## Electron affinity, band gap and ionisation energy of selected films that contain fluorine

Calculation setup: r2SCAN, code VASP. The table gives electron affinity, band gap and ionisation energy for 15 films that contain fluorine. Before these calculations, all crystal structures were relaxed with PBEsol.

```
crystal,crystal structure,film,electron affinity (eV),band gap (eV),ionisation energy (eV)
Li3Al3Cl2F10(110),–,"9 Å, Cl at the surface",2.5,6.1,8.548
KF(001),rock salt,10.6 Å,0.3,6.1,6.370
SrZnAsF(100),–,"8 Å, As at the surface",2.3,1.5,3.770
Zr3Si3Br2N6F4(010),–,"7 Å, Br at the surface",2.9,3.2,6.041
MgF2(001),rutile,13.7 Å,1.3,7.0,8.271
KSbF6(001),Fm-3m,13.6 Å,4.0,6.1,10.112
LiAlF4(110),–,"9 Å, F at the surface",2.6,7.5,10.142
SnF2(001),P4_12_12,6.1 Å,2.8,3.2,6.031
AgF(001),rock salt,7.3 Å,5.1,0.4,5.501
TiInF4(110),P-43m,7.2 Å,2.9,0.8,3.689
NaMgF3(100),Pnma,8.2 Å,1.7,6.8,8.498
CaHF(110),half-Heusler,11.5 Å,0.5,4.6,5.092
NaF(110),rock salt,16.4 Å,0.8,5.8,6.606
BaZnF4(110),Cmc2_1,12.1 Å,1.1,5.3,6.374
PbF2(010),Pnma,9.6 Å,1.7,4.7,6.349
```

The highest ionisation energy in the table belongs to LiAlF4(110) (10.142 eV), the lowest to TiInF4(110) (3.689 eV). Ionisation energy tends to follow band gap: the entries with a larger band gap mostly show a higher ionisation energy. MgF2(001) and KSbF6(001) do not fit the tendency. The band gap of MgF2(001) is larger (7.0 eV against 6.1 eV), while its ionisation energy is lower (8.271 eV against 10.112 eV). A further exception is KF(001) against NaF(110). KF(001) has 6.1 eV for band gap and NaF(110) has 5.8 eV, so KF(001) has the larger band gap, while the ionisation energy of KF(001) (6.370 eV) is lower than that of NaF(110) (6.606 eV).